### Table of substitution energy and change in volume per atom for arsenic-doped crystals

The table lists the substitution energy and change in volume per atom of 16 arsenic-doped crystals, as calculated with SevenNet-0 in SevenNet.

| crystal | crystal structure | defect | substitution energy (eV) | change in volume (%) |
|---|---|---|---|---|
| Si3Sn | P-4m2 | As-doped, cell of 32 atoms | −0.5 | −1.209 |
| Si7Ge | Cm | As-doped, cell of 32 atoms | −0.2 | −0.180 |
| Si3C | P3m1 | As-doped, cell of 36 atoms | 0.2 | 0.096 |
| PtGe2 | Pnnm | As-doped, cell of 24 atoms | −0.1 | 0.105 |
| Pb3SeS2 | P-1 | As-doped, cell of 36 atoms | 1.2 | 0.518 |
| Ge2Sn3 | R-3m | As-doped, cell of 30 atoms | 0.0 | 0.583 |
| Zn6SeS5 | P3m1 | As-doped, cell of 48 atoms | 1.9 | 0.797 |
| ZrSn3S8 | R-3m | As-doped, cell of 24 atoms | 1.0 | 0.979 |
| PtIrSi2 | P2_1/m | As-doped, cell of 32 atoms | 1.0 | 0.995 |
| BeCo | CsCl type | As-doped, cell of 32 atoms | −0.4 | 1.212 |
| Ti6C5N | C2/m | As-doped, cell of 36 atoms | 2.0 | 3.140 |
| AlGaIn5N7 | R3m | As-doped, cell of 42 atoms | 1.7 | 3.194 |
| SiCO4 | I4_1md | As-doped, cell of 24 atoms | 5.5 | 3.311 |
| Ga5InN6 | P3m1 | As-doped, cell of 36 atoms | 3.6 | 4.586 |
| Ga3AlN4 | P3m1 | As-doped, cell of 32 atoms | 5.0 | 5.431 |
| ZrTi3O8 | C222 | As-doped, cell of 36 atoms | 6.6 | 5.789 |

The highest substitution energy in the table belongs to As-doped ZrTi3O8, at 6.6 eV, and the lowest to As-doped Si3Sn, at −0.5 eV. The table shows a tendency for the substitution energy to be higher in crystals whose change in volume per atom is larger. One exception concerns As-doped BeCo and As-doped Pb3SeS2. The change in volume per atom is larger for As-doped BeCo (1.212 %) than for As-doped Pb3SeS2 (0.518 %), while the substitution energy of As-doped BeCo, at −0.4 eV, is lower than that of As-doped Pb3SeS2, at 1.2 eV.

The defects are neutral, and their energies refer to atoms exchanged with the pure elements.